Calculations with Quantum ESPRESSO at the LDA level supply the shear modulus and volume per atom of the 10 crystals of space group Pm-3m assembled in the table. The volumes reported here come from LDA, which usually gives values slightly smaller than measured and therefore densities that are slightly too high.

\begin{tabular}{lrr}
\hline
crystal & shear modulus (GPa) & volume per atom (Å³) \\
\hline
BaPb3Se4 & 26 & 29.3 \\
Pb4SeS3 & 34 & 25.6 \\
Li4I3Br & 18 & 23.2 \\
LaSc3As4 & 52 & 21.7 \\
LaSc3B & 27 & 21.3 \\
Ba3MgO4 & 45 & 18.5 \\
Li4H3I & 21 & 14.9 \\
BaMg3O4 & 65 & 13.3 \\
Hf4CN3 & 193 & 11.3 \\
Mg3ZnO4 & 120 & 9.1 \\
\hline
\end{tabular}

At one end of the range of shear moduli stands Hf4CN3 with 193 GPa, at the other Li4I3Br with 18 GPa. In most of these crystals a larger volume per atom is matched by a lower shear modulus, although this holds as a tendency rather than a rule. One pair that goes against it is Pb4SeS3 and Li4H3I. Although Pb4SeS3 has the larger volume per atom, 25.6 Å³ compared with 14.9 Å³, its shear modulus of 34 GPa is higher than the 21 GPa of Li4H3I.